**Calculated maximum shift of a host atom and defect formation energy of boron interstitials**

Please find below the maximum shift of a host atom and defect formation energy of 10 boron interstitials, which I calculated with PET-MAD-S 1.6 in UPET.

| crystal | crystal structure | defect | max. shift of a host atom (Å) | defect formation energy (eV) |
|---|---|---|---|---|
| LaAgSb2 | P4/nmm | B interstitial, cell of 33 atoms | 0.053 | 2.76 |
| CaLiMg2 | P4/mmm | B interstitial, cell of 33 atoms | 0.119 | 1.19 |
| PtSi | Pnma | B interstitial, cell of 33 atoms | 0.190 | 3.77 |
| ZrSi2 | Cmcm | B interstitial, cell of 31 atoms | 0.278 | 1.56 |
| Mo3B2 | P4/mbm | B interstitial, cell of 31 atoms | 0.372 | 2.29 |
| Zr2HfTiN4 | R3m | B interstitial, cell of 33 atoms | 0.499 | 4.65 |
| ZrCu5 | F-43m | B interstitial, cell of 25 atoms | 0.575 | 1.14 |
| W2MoN3 | R32 | B interstitial, cell of 25 atoms | 0.721 | 3.09 |
| MoB4 | Immm | B interstitial, cell of 26 atoms | 0.894 | 1.69 |
| CoSi2 | fluorite | B interstitial, cell of 49 atoms | 1.958 | 1.52 |

Of the crystals in the table, the B interstitial in CoSi2 has the largest maximum shift of a host atom, at 1.958 Å, and the B interstitial in LaAgSb2 has the smallest maximum shift of a host atom, at 0.053 Å. As far as this table shows, the maximum shift of a host atom gives no clear indication of the defect formation energy. The defects in question are neutral. In computing their energies, atoms are taken to be exchanged with the pure elements.